**Volume per atom, band gap and effective electron mass of crystals of 5 elements**

Using GPAW with PBEsol, I obtained volume per atom, band gap and effective electron mass for 7 crystals of 5 elements. These are listed in the table.

| crystal | volume per atom (Å³) | band gap (eV) | electron mass (mₑ) |
|---|---|---|---|
| Al2In6SbAsP6 (Cm) | 25.247 | 0.5 | 0.068 |
| Sr3Ga3Si2GeH3 (R3) | 18.427 | 0.3 | 0.278 |
| Ti4PdPt3Si3Sn (R3m) | 17.262 | 0.8 | 0.581 |
| BaMgWMoO8 (I-4) | 13.712 | 3.2 | 1.583 |
| Cd2Ag2AsPO8 (Amm2) | 12.860 | 0.4 | 0.294 |
| HfTiSiSnO8 (Pmmm) | 10.895 | 1.4 | 0.809 |
| ScTaSiGeO8 (I-4m2) | 10.883 | 3.8 | 1.799 |

Sorting by effective electron mass shows a tendency: the crystals with a larger effective electron mass mostly have a larger band gap. This does not hold for Sr3Ga3Si2GeH3 and Al2In6SbAsP6. Although Sr3Ga3Si2GeH3 has the larger effective electron mass (0.278 mₑ against 0.068 mₑ), its band gap of 0.3 eV is smaller than that of Al2In6SbAsP6, 0.5 eV. The 4 crystals that contain oxygen have a mean band gap of 2.2 eV. The others have a mean of 0.5 eV. The largest value of band gap in this set, 3.8 eV, is that of ScTaSiGeO8. The smallest, 0.3 eV, is that of Sr3Ga3Si2GeH3.

Band gaps calculated with PBEsol are usually smaller than measured ones. The results do not establish that all of these crystals can be made. Some of them are only known on paper.